Using PBE as implemented in VASP, we obtain the formation energy and volume per atom of 14 crystals of space group P2_1/m, shown in the table. We take the mean atomic mass from the formula, so it does not depend on the calculations.

| crystal | formation energy (eV/atom) | volume per atom (Å³) | mean atomic mass (u) |
|---|---|---|---|
| LaAsTe3 | -0.73 | 31.2 | 119.3 |
| NbMoTe3 | -0.25 | 24.1 | 114.3 |
| Ho2Mn4Tl5 | 0.22 | 22.5 | 142.9 |
| CdAg2Sn | 0.01 | 21.0 | 111.7 |
| CuAg2Sn | 0.03 | 17.9 | 99.5 |
| ErFePtGe2 | -0.64 | 17.4 | 112.7 |
| ZrHfCoP | -0.94 | 16.4 | 89.9 |
| TiPdSi2 | -0.50 | 15.2 | 52.6 |
| NiPtSiGe | -0.49 | 14.6 | 88.6 |
| WMoSi4 | -0.42 | 13.6 | 65.4 |
| Ti2CoNiSi2 | -0.82 | 13.1 | 44.9 |
| LaBO3 | -3.11 | 13.1 | 39.5 |
| Ni6Si4P | -0.47 | 12.2 | 45.0 |
| Si2GeN4 | -0.74 | 11.3 | 26.4 |

LaAsTe3 has the largest volume per atom in the table (31.2 Å³), and Si2GeN4 has the smallest volume per atom (11.3 Å³). The volume per atom mostly increases along with the mean atomic mass: a higher mean atomic mass usually comes with a larger volume per atom. Compared with LaBO3, Ni6Si4P has a higher mean atomic mass (45.0 u against 39.5 u) but a smaller volume per atom (12.2 Å³ against 13.1 Å³), contrary to the trend.